Below are 9 films with (11-20) faces with their minimum direct gap and electron affinity. All values were calculated in GPAW at the PW91 level. Before these runs the structures were relaxed with a different method, r2SCAN.

| crystal | crystal structure | film | minimum direct gap (eV) | electron affinity (eV) |
|---|---|---|---|---|
| MgO(11-20) | wurtzite | 16.5 Å | 3.3 | 2.39 |
| MgSe(11-20) | – | 8 Å, Se at the surface | 2.9 | 3.54 |
| Zn2BeSeS2(11-20) | P3m1 | 7.5 Å | 2.6 | 3.33 |
| HfSiC2(11-20) | P3m1 | 8.4 Å | 1.3 | 2.62 |
| ZnSiN2(11-20) | P3m1 | 6.1 Å | 1.3 | 4.06 |
| InSb(11-20) | wurtzite | 9.4 Å | 1.1 | 3.58 |
| GeSn2Te2Se(11-20) | P3m1 | 8.5 Å | 0.9 | 4.01 |
| B3SbAs2(11-20) | P3m1 | 7.0 Å | 0.7 | 4.70 |
| AlInSbP(11-20) | R3m | 6.5 Å | 0.6 | 4.53 |

MgO(11-20) has the largest minimum direct gap, at 3.3 eV. AlInSbP(11-20) has the smallest, at 0.6 eV. In crystals whose minimum direct gap is larger, the electron affinity is mostly smaller. Against the trend, MgSe(11-20) has an electron affinity of 3.54 eV, larger than the 2.62 eV of HfSiC2(11-20), even though its minimum direct gap of 2.9 eV is larger than the 1.3 eV of HfSiC2(11-20). Mean minimum direct gap: 0.8 eV for the 3 crystals that contain antimony, 2.0 eV for the rest.